Below are 8 crystals of space group F-43m that contain nitrogen with their density, lattice parameter a and formation energy. All values are calculated: PET-OMat-S, run in UPET 0.3.1.

| crystal | density (g/cm³) | a (Å) | formation energy (eV/atom) |
|---|---|---|---|
| CaMgAgN | 4.4 | 6.574 | 0.22 |
| Zr5SiN8 | 5.5 | 8.965 | −1.40 |
| Zr5SnN8 | 5.9 | 9.168 | −1.31 |
| Hf5SnN8 | 10.0 | 9.078 | −1.42 |
| Hf5SiN8 | 9.8 | 8.880 | −1.51 |
| Al6GaBN8 | 3.6 | 8.675 | −1.16 |
| Ge5SnN8 | 6.5 | 8.464 | 0.06 |
| SiGe5N8 | 6.0 | 8.220 | −0.12 |

- Zr5SnN8 has the largest lattice parameter a in the table, 9.168 Å. CaMgAgN has the smallest, 6.574 Å.
- Where the lattice parameter a is larger, the formation energy is mostly lower.
- Compare Zr5SnN8 and Hf5SiN8. The lattice parameter a of Zr5SnN8 is larger (9.168 Å against 8.880 Å), but its formation energy, −1.31 eV/atom, is higher than that of Hf5SiN8, −1.51 eV/atom.